Minimum direct gap, electron affinity, mean nearest-neighbour distance and ionisation energy for a set of films with (11-20) faces that contain sulfur

The table below lists the calculated minimum direct gap, electron affinity, mean nearest-neighbour distance and ionisation energy of 12 films with (11-20) faces that contain sulfur, obtained with LDA in VASP.

```
crystal,crystal structure,film,minimum direct gap (eV),electron affinity (eV),mean nearest-neighbour distance (Å),ionisation energy (eV)
PbS(11-20),NiAs type,12.2 Å,0.50,4.02,2.7830,4.445
MgSnSeS(11-20),R3m,7.8 Å,1.32,3.68,2.5132,4.896
Pb2SeS(11-20),R3m,4.2 Å,1.74,3.47,2.7074,4.995
Zr2HfS6(11-20),P-3m1,7.0 Å,0.83,5.00,2.4473,5.658
CdHgTeS(11-20),P3m1,6.5 Å,1.31,4.43,2.5308,5.741
Cd2TeS(11-20),P3m1,6.5 Å,1.70,4.12,2.5292,5.824
MgHgS2(11-20),R3m,6.1 Å,1.75,4.29,2.3984,6.037
MgZn4S5(11-20),R3m,3.8 Å,2.73,3.49,2.2264,6.222
Zn4SeS3(11-20),P3m1,5.7 Å,2.62,3.69,2.2609,6.303
ZnS(11-20),R3m,5.6 Å,2.66,3.66,2.2417,6.314
Mg4Se3S(11-20),R3m,10.3 Å,2.73,3.63,2.4598,6.361
Mg2SeS(11-20),R3m,10.1 Å,2.84,3.54,2.4147,6.372
```

If the rows are compared pairwise, the one with the larger mean nearest-neighbour distance usually has the lower ionisation energy. Against the tendency, Mg2SeS(11-20) combines a larger mean nearest-neighbour distance than MgZn4S5(11-20) (2.4147 Å against 2.2264 Å) with an ionisation energy that is higher (6.372 eV against 6.222 eV). Of all entries, PbS(11-20) shows the largest mean nearest-neighbour distance (2.7830 Å), while MgZn4S5(11-20) shows the smallest (2.2264 Å).